## Crystals that contain cadmium: minimum optical phonon frequency, maximum zone-centre phonon frequency without LO shift, bulk modulus and volume per atom

We look at the minimum optical phonon frequency, maximum zone-centre phonon frequency without LO shift, bulk modulus and volume per atom of 6 crystals that contain cadmium. The numbers are calculated, not measured. The method is PBE, and the program is CP2K 2026.2.

```
crystal    structure  min. optical phonon at Γ (cm⁻¹)  max. phonon at Γ, no LO shift (cm⁻¹)  bulk modulus (GPa)  volume per atom (Å³)
CaCd2As2       P-3m1                               63                                180.04                  50                  25.0
CdSnTeSe          C2                               33                                126.10                  33                  29.2
Al4Cd           R-3m                               25                                303.63                  64                  18.0
Cd3Hg2Te5        R3m                               16                                145.18                  35                  36.8
MnCdS2         P-3m1                               66                                259.54                  76                  19.5
Cd3Se2S        I-4m2                               41                                245.30                  48                  28.7
```

A higher maximum zone-centre phonon frequency without LO shift usually means a smaller volume per atom in this table. The link is a tendency, not an exact one. Compare Cd3Hg2Te5 with CdSnTeSe. The maximum zone-centre phonon frequency without LO shift of Cd3Hg2Te5 is higher, 145.18 cm⁻¹ against 126.10 cm⁻¹. But the volume per atom of Cd3Hg2Te5 is larger, 36.8 Å³ against 29.2 Å³. Of all crystals in the table, Cd3Hg2Te5 has the largest volume per atom, at 36.8 Å³. The smallest volume per atom belongs to Al4Cd, at 18.0 Å³.